This table holds calculated minimum direct gaps for 14 crystals of space group Pmn2_1. The method was r2SCAN, run in VASP. Before these calculations, the structures had been relaxed with PBE. The column of mean atomic mass is not output of the calculations. It is taken from the formula.

| crystal | minimum direct gap (eV) | mean atomic mass (u) |
|---|---|---|
| TaNbO5 | 3.2 | 51 |
| Li3PO4 | 6.7 | 14 |
| InAlN2 | 1.4 | 42 |
| Li3BiO4 | 1.8 | 37 |
| Li3SbO4 | 3.3 | 26 |
| TaVSe5 | 0.7 | 90 |
| SrMgF4 | 6.9 | 31 |
| TaVO5 | 2.1 | 45 |
| Li3AsO4 | 4.9 | 20 |
| MgPbF4 | 5.2 | 51 |
| CaMgF4 | 7.2 | 23 |
| HfMoO5 | 1.0 | 51 |
| SrCa2MgGe2 | 0.3 | 56 |
| FeSbAs | 0.5 | 84 |

The mean atomic mass tends to fall as the minimum direct gap rises. It is mostly lower where the minimum direct gap is larger. MgPbF4 is an exception. Its minimum direct gap is larger than that of Li3BiO4, 5.2 eV against 1.8 eV. Yet its mean atomic mass is higher, 51 u against 37 u.